# The degree of spin polarisation near the Fermi level, maximum atomic spin moment and density of states near the Fermi level of crystals of space group P4/mmm

Calculations with LDA in VASP 6.6.1 give the degree of spin polarisation near the Fermi level, maximum atomic spin moment and density of states near the Fermi level of 8 crystals of space group P4/mmm, collected in the table. Before the calculations, each crystal structure was relaxed with PBEsol. Unlike the other columns, the mean atomic mass comes directly from the formula, not from the calculations.

| crystal | degree of spin polarisation (%) | max. spin moment of an atom (μB) | DOS within 0.2 eV of the Fermi level (states/eV per atom) | mean atomic mass (u) |
|---|---|---|---|---|
| Fe6PtGe | 8.02 | 2.17 | 1.1 | 75.3 |
| Mn5Ni4Pt | 33.03 | 3.43 | 0.9 | 70.5 |
| Co7W | 35.31 | 1.72 | 1.1 | 74.5 |
| FeCo2Ni | 35.77 | 2.47 | 1.1 | 58.1 |
| LaMnGa2 | 40.03 | 2.94 | 1.0 | 83.3 |
| FeNi6Pt | 53.47 | 2.70 | 1.3 | 75.4 |
| Co7Cu | 69.84 | 1.59 | 1.2 | 59.5 |
| Fe2CoNi | 75.63 | 2.59 | 1.3 | 57.3 |

In most cases, the density of states near the Fermi level is higher where the degree of spin polarisation near the Fermi level is higher. Compared with Fe6PtGe, LaMnGa2 has a higher degree of spin polarisation near the Fermi level, 40.03 % against 8.02 %, and nevertheless a lower density of states near the Fermi level, 1.0 states/eV per atom against 1.1 states/eV per atom. Crystals that contain iron, 4 in number, average 1.2 states/eV per atom in density of states near the Fermi level, while the rest average 1.1 states/eV per atom.